## A table of crystals of three elements with band gap on the k-point mesh and maximum atomic spin moment

The band gap on the k-point mesh and maximum atomic spin moment below are computed values. We got them with r2SCAN in VASP, for 9 crystals of three elements. We didn't relax the structures in this step. They'd been relaxed with PBE+U before. Zero stands for any gap under 0.1 eV. One column doesn't come from the calculations: the mean atomic mass. You get that from the formula.

<table>
<tr><th>crystal</th><th>structure</th><th>gap on the k-point mesh (eV)</th><th>mean atomic mass (u)</th><th>max. spin moment of an atom (μB)</th></tr>
<tr><td>LuFeO3</td><td>Cc</td><td>0.8</td><td>55.8</td><td>4.0</td></tr>
<tr><td>Fe6PtO8</td><td>C2/m</td><td>0.4</td><td>43.9</td><td>3.6</td></tr>
<tr><td>V2CdO4</td><td>I4_1/a</td><td>0.6</td><td>39.8</td><td>1.9</td></tr>
<tr><td>Y2Ni2O5</td><td>Pbam</td><td>1.2</td><td>41.7</td><td>1.6</td></tr>
<tr><td>VCrO4</td><td>Cmcm</td><td>1.4</td><td>27.8</td><td>2.9</td></tr>
<tr><td>Ba4MnO5</td><td>I4/m</td><td>1.9</td><td>68.4</td><td>4.5</td></tr>
<tr><td>K3VF6</td><td>I4/mmm</td><td>1.0</td><td>28.2</td><td>1.9</td></tr>
<tr><td>TaCoO4</td><td>I4_1md</td><td>0.8</td><td>50.6</td><td>3.0</td></tr>
<tr><td>LiCo5O8</td><td>Pmna</td><td>0.2</td><td>30.7</td><td>2.8</td></tr>
</table>

Now compare the mean atomic mass with the maximum atomic spin moment. A higher mean atomic mass mostly comes with a larger maximum atomic spin moment. The trend isn't perfect. Compare Y2Ni2O5 with VCrO4. Mean atomic mass: 41.7 u and 27.8 u. Maximum atomic spin moment: 1.6 μB and 2.9 μB. So Y2Ni2O5 has the higher mean atomic mass, but its maximum atomic spin moment is smaller.